**Degree of spin polarisation near the Fermi level and Fermi velocity of crystals of space group P-6m2: calculated values**

The table lists the degree of spin polarisation near the Fermi level and Fermi velocity of 7 crystals of space group P-6m2, which I calculated with LDA in VASP. The calculations start from structures previously relaxed with PBEsol.

| crystal | degree of spin polarisation (%) | mean Fermi velocity (×10⁵ m/s) |
|---|---|---|
| Co3Ir | 5 | 2.6 |
| Co3Cu | 59 | 2.7 |
| Co3Ag | 61 | 2.9 |
| Co3Pd | 64 | 3.0 |
| Co3Ru | 14 | 3.3 |
| Cr2SbTe | 26 | 3.7 |
| CoRu3 | 5 | 4.4 |

I find no clear link between the degree of spin polarisation near the Fermi level and the Fermi velocity in this set.